# Band gap and lattice parameter c across crystals of space group P6_222 that contain silicon

For 7 crystals of space group P6_222 that contain silicon we now have band gap and lattice parameter c, calculated at the LDA level in GPAW 26.7.0. They are all in the table.

```
crystal,band gap (eV),c (Å)
CrSi2,0.3,6.28
WSi2,0.0,6.57
MoSi2,0.0,6.53
SiO2,5.5,5.56
SiS2,2.0,6.92
TaSi2,0.0,6.52
SiSe2,0.9,7.31
```

Sorting by band gap leaves the lattice parameter c column without any clear trend.